### Calculated density and mean nearest-neighbour distance of crystals that contain molybdenum

We calculated the density and mean nearest-neighbour distance of 13 crystals that contain molybdenum with LDA, using GPAW, and collected the results in this table. No calculation is needed for the mean atomic mass, since the formula fixes it.

| crystal | mean atomic mass (u) | density (g/cm³) | mean nearest-neighbour distance (Å) |
|---|---|---|---|
| PtMo3 (Pm-3n) | 121 | 13.5 | 2.5325 |
| TaMo3 (Fm-3m) | 117 | 12.6 | 2.7174 |
| Mo3Te (Fm-3m) | 104 | 10.8 | 2.7457 |
| Mo6SiGe (F4_132) | 85 | 9.9 | 2.4958 |
| TiFe8Mo3 (P3m1) | 65 | 9.5 | 2.3854 |
| ReMoTe4 (P-6m2) | 132 | 9.2 | 2.6723 |
| Ga2FeMoGe2 (P-4m2) | 73 | 8.0 | 2.4959 |
| NbMoTe2Se2 (P-6m2) | 100 | 7.6 | 2.6371 |
| Ga6Mo (Fm-3m) | 73 | 7.5 | 2.7255 |
| RuMoSi3Ge (P4mm) | 59 | 7.4 | 2.5103 |
| WMoS4 (Pm) | 68 | 6.7 | 2.3798 |
| MoSi2 (Fddd) | 51 | 6.5 | 2.5303 |
| NaMoO3 (cubic perovskite) | 33 | 5.0 | 2.0653 |

Mo3Te comes out on top for mean nearest-neighbour distance with 2.7457 Å, while NaMoO3 sits at the bottom with 2.0653 Å. On the whole, a higher mean atomic mass goes along with a larger mean nearest-neighbour distance in this table. PtMo3 and Ga6Mo go against the trend. With 121 u against 73 u, PtMo3 has the higher mean atomic mass, yet its mean nearest-neighbour distance of 2.5325 Å is smaller than the 2.7255 Å of Ga6Mo. Mo6SiGe breaks the pattern too when set against MoSi2. Its mean atomic mass is higher (85 u compared with 51 u), but the mean nearest-neighbour distance of Mo6SiGe (2.4958 Å) is smaller than that of MoSi2 (2.5303 Å).